## Films with (001) faces: surface energy and mean nearest-neighbour distance

The following values of surface energy and mean nearest-neighbour distance were calculated for 13 films with (001) faces with MACE-MPA-0+D3(BJ), using MACE.

| crystal | crystal structure | film | surface energy (J/m²) | mean nearest-neighbour distance (Å) |
|---|---|---|---|---|
| KCl(001) | rock salt | 15.6 Å | 0.243 | 3.1390 |
| RbAuTe(001) | Pmma | 21.6 Å | 0.249 | 2.9658 |
| AgCl(001) | rock salt | 10.9 Å | 0.363 | 2.7597 |
| Na2S(001) | Pnma | 8.3 Å | 0.678 | 2.6995 |
| PtSnSe(001) | P2_13 | 9.5 Å | 1.041 | 2.5652 |
| ZrPtSi(001) | Pnma | 7.5 Å | 2.798 | 2.5379 |
| YN(001) | rock salt | 12.1 Å | 1.520 | 2.3858 |
| K2MnF4(001) | I4/mmm | 19.7 Å | 0.274 | 2.2882 |
| Na4IrO4(001) | I4/m | 7.0 Å | 0.784 | 2.0825 |
| ZrO2(001) | P2_1/c | 10.4 Å | 1.487 | 2.0278 |
| HfO2(001) | P4_2/mnm | 9.6 Å | 2.098 | 1.9801 |
| Al2O3(001) | C2/m | 10.9 Å | 1.742 | 1.7723 |
| SiO2(001) | P4_32_12 | 8.6 Å | 2.097 | 1.5987 |

The surface energy is mostly lower where the mean nearest-neighbour distance is larger, though not in every case. ZrPtSi(001) and ZrO2(001) run against this tendency: ZrPtSi(001) has the larger mean nearest-neighbour distance (2.5379 Å against 2.0278 Å), yet its surface energy is higher (2.798 J/m² against 1.487 J/m²). PtSnSe(001) and ZrPtSi(001) match closely in mean nearest-neighbour distance (2.5652 Å, 2.5379 Å) but not in surface energy (1.041 J/m², 2.798 J/m²).